# The Fermi velocity and density of states near the Fermi level of crystals that contain tellurium, as calculated

All values in the table come from r2SCAN calculations in VASP 6.6.1, and they cover the Fermi velocity and density of states near the Fermi level of 13 crystals that contain tellurium. Before these calculations, I relaxed the structures with PBE.

| crystal | mean Fermi velocity (×10⁵ m/s) | DOS within 0.2 eV of the Fermi level (states/eV per atom) |
|---|---|---|
| FeTe (NiAs type) | 3.4 | 0.844 |
| GaCuTe2 (R-3m) | 6.9 | 0.584 |
| GaAuTe2 (R-3m) | 8.2 | 0.504 |
| ScNbTe2 (P-3m1) | 2.8 | 0.442 |
| GaInTe2 (R-3m) | 8.4 | 0.439 |
| MnCuTe2 (P-3m1) | 6.3 | 0.328 |
| AlAgTe2 (R-3m) | 4.9 | 0.268 |
| Cd2TeSe (R-3m) | 4.2 | 0.229 |
| MnCdTe2 (P4/mmm) | 5.3 | 0.206 |
| KTiTeO (Pmm2) | 2.1 | 0.193 |
| AgSbTe2 (R-3m) | 5.9 | 0.192 |
| CdSnTeSe (P4/mmm) | 7.1 | 0.184 |
| Cu2Te (F-43m) | 4.3 | 0.181 |

As far as this table goes, knowing the Fermi velocity tells you little about the density of states near the Fermi level. Taking the 3 crystals that contain gallium, the mean Fermi velocity is 7.8 ×10⁵ m/s, against 4.6 ×10⁵ m/s for the rest.